This section reports calculated bulk modulus, mean nearest-neighbour distance, formation energy and shear modulus for 11 crystals that contain calcium. All values were obtained with SevenNet-0 as implemented in SevenNet 0.13.0.

| crystal | structure | bulk modulus (GPa) | mean nearest-neighbour distance (Å) | formation energy (eV/atom) | shear modulus (GPa) |
|---|---|---|---|---|---|
| CaMg2CdO4 | Cm | 86.49 | 2.05 | -2.239 | 26.5 |
| Ca2TiNbO6 | P4/mmm | 171.87 | 2.14 | -2.894 | 71.2 |
| Ca2ZrRuO6 | C2/m | 154.86 | 2.09 | -2.519 | 59.5 |
| CaZn2O3 | I4/mmm | 133.73 | 2.12 | -1.841 | 51.6 |
| Sr2Ca2Sb2O | Imm2 | 38.42 | 2.78 | -1.603 | 16.2 |
| Ca3Ag3As2P | P-62m | 57.49 | 2.82 | -0.765 | 22.0 |
| BaCaFeH6 | F-43m | 38.79 | 1.85 | -0.511 | 13.7 |
| Ca2TiRuO6 | Fm-3m | 170.48 | 2.11 | -2.424 | 67.7 |
| SrCaHf2O6 | P4/mmm | 167.24 | 2.23 | -3.341 | 90.2 |
| Ba3CaTi4O12 | Im-3m | 163.10 | 2.16 | -3.117 | 92.6 |
| CaAgP | P-62m | 68.04 | 2.77 | -0.756 | 23.3 |

No crystal in the table exceeds the bulk modulus of Ca2TiNbO6, which is 171.87 GPa, and none falls below that of Sr2Ca2Sb2O, which is 38.42 GPa. A higher bulk modulus mostly goes together with a higher shear modulus in this table. Not every pair follows the trend, however. Ca2TiNbO6 has a higher bulk modulus than Ba3CaTi4O12, with 171.87 GPa compared with 163.10 GPa, but its shear modulus of 71.2 GPa is lower than the 92.6 GPa of Ba3CaTi4O12.